The electron affinity and minimum direct gap of films that contain indium

Each of the 8 films that contain indium below appears with its electron affinity and minimum direct gap. The values come from calculations with PBEsol+D3(BJ) in GPAW. Before these calculations, the crystal structures had been relaxed with PBEsol.

```
crystal         crystal structure    film  electron affinity (eV)  minimum direct gap (eV)
Ga2InAsP2(010)               Imm2   8.0 Å                    4.17                     1.15
GaIn4P5(100)                 Imm2   8.2 Å                    4.04                     1.23
AlIn2SbP2(100)               Imm2   4.2 Å                    3.54                     1.50
GaInP2(11-20)                P3m1   6.0 Å                    4.44                     1.34
In2O3(0001)                  R-3c   9.7 Å                    5.15                     1.42
In2SbP(11-20)                 R3m   6.6 Å                    4.50                     0.52
AlInAs2(11-20)                R3m  10.4 Å                    4.35                     1.06
InAs(110)             zinc blende   8.6 Å                    3.92                     0.93
```

At the top of the range in minimum direct gap stands AlIn2SbP2(100) with 1.50 eV. At the bottom stands In2SbP(11-20) with 0.52 eV. We find no clear connection between the electron affinity and the minimum direct gap among these crystals.